### Calculated mean nearest-neighbour distance and formation energy of crystals of space group R3m that contain carbon

For 9 crystals of space group R3m that contain carbon we calculated the mean nearest-neighbour distance and formation energy with PET-OMat-S, using UPET, and collected the results in the table below. The column with the mean atomic mass was not calculated. It is simply worked out from the chemical formula.

```
crystal,mean nearest-neighbour distance (Å),formation energy (eV/atom),mean atomic mass (u)
In2CS,2.300,0.2480,68.4
Zr2Si3Sn2C3,2.204,0.2228,54.0
Hf2Si3Sn2C3,2.194,0.2590,71.5
TiNbCN,2.168,-1.0715,41.7
Ti2Si3Sn2C3,2.150,0.2902,45.3
Ge3C,2.139,0.5489,57.5
Zn2Sn2C3,2.131,0.8539,57.7
VGaGeC,2.045,0.4524,51.3
Si2Ge2PbC5,1.961,0.4839,46.9
```

Across the table, a higher formation energy tends to go with a smaller mean nearest-neighbour distance. In2CS and TiNbCN go against this tendency. In2CS has the higher formation energy of the two (0.2480 eV/atom against -1.0715 eV/atom), yet its mean nearest-neighbour distance (2.300 Å) is larger than that of TiNbCN (2.168 Å). Down one group of the periodic table, with everything else unchanged, the mean nearest-neighbour distance does not follow a single direction: Ti2Si3Sn2C3 2.150 Å, Zr2Si3Sn2C3 2.204 Å, Hf2Si3Sn2C3 2.194 Å. Of the crystals listed, In2CS has the largest mean nearest-neighbour distance (2.300 Å) and Si2Ge2PbC5 the smallest (1.961 Å).